### Transverse speed of sound and mean nearest-neighbour distance for a set of crystals that contain titanium

We report calculated transverse speed of sound and mean nearest-neighbour distance for 15 crystals that contain titanium. Calculations used MACE-MPA-0 in MACE.

| crystal | transverse speed of sound (km/s) | mean nearest-neighbour distance (Å) |
|---|---|---|
| Ti3Si3N8 (P-6) | 3.572 | 1.79 |
| Hf4TiSiGeSnO16 (Pmmm) | 3.665 | 1.94 |
| Y2Ti4AgAuO12 (Pm) | 2.291 | 1.96 |
| Mg2TiGeO6 (C2/m) | 3.459 | 1.97 |
| TiNb2SiC4 (P3m1) | 3.029 | 2.00 |
| HfTiPb2O6 (Amm2) | 1.922 | 2.03 |
| TiCdSeO2 (P4/mmm) | 2.957 | 2.24 |
| ZrTiV2Co4Si4 (Pm) | 3.703 | 2.37 |
| Ti4Ni3PtSi4 (Pm) | 3.615 | 2.42 |
| TiCo6Mo (P-6m2) | 3.190 | 2.49 |
| Ti2Co5Ir (Amm2) | 2.700 | 2.51 |
| Ti2VSi4Ge2 (C222) | 4.622 | 2.55 |
| TiAlCoRh (P4mm) | 3.234 | 2.56 |
| TiAlCu2 (P4mm) | 2.925 | 2.58 |
| Ti3Ru2 (I4/mmm) | 3.412 | 2.65 |

The data give no consistent trend linking mean nearest-neighbour distance to transverse speed of sound. Ti3Ru2 has the largest mean nearest-neighbour distance in the table (2.65 Å), and Ti3Si3N8 has the smallest mean nearest-neighbour distance (1.79 Å).